Computed basal-plane lattice thermal conductivity at 300 K and minimum direct gap for crystals that contain tin

In VASP, with r2SCAN, the basal-plane lattice thermal conductivity at 300 K and minimum direct gap were calculated for 7 crystals that contain tin, and the table reports the results. Mean atomic masses in the table follow directly from the formulas and are not results of the calculations.

| crystal | structure | mean atomic mass (u) | basal-plane lattice thermal conductivity at 300 K (W/(m K)) | minimum direct gap (eV) |
|---|---|---|---|---|
| Si2Sn | I4_1/amd | 58.3 | 53.48 | 0.25 |
| SnO2 | I4_1/amd | 50.2 | 27.06 | 2.71 |
| SnO2 | rutile | 50.2 | 38.86 | 1.73 |
| Si7Sn | I-42m | 39.4 | 44.37 | 0.82 |
| Si9Sn | I-4 | 37.1 | 38.18 | 1.43 |
| Mg3ZnSn2O8 | R-3m | 36.0 | 21.15 | 1.90 |
| Li2SnN2 | P-3m1 | 32.1 | 14.49 | 2.82 |

In general, a larger minimum direct gap goes with a lower basal-plane lattice thermal conductivity at 300 K in this table. An exception is SnO2 (I4_1/amd) against Mg3ZnSn2O8: SnO2 (I4_1/amd) has the larger minimum direct gap of the two (2.71 eV against 1.90 eV), yet its basal-plane lattice thermal conductivity at 300 K of 27.06 W/(m K) is higher than that of Mg3ZnSn2O8 (21.15 W/(m K)). On average, the basal-plane lattice thermal conductivity at 300 K is 45.34 W/(m K) for the 3 crystals that contain silicon and 25.39 W/(m K) for the rest. Among these crystals, Si2Sn has the highest basal-plane lattice thermal conductivity at 300 K, at 53.48 W/(m K), while Li2SnN2 has the lowest, at 14.49 W/(m K).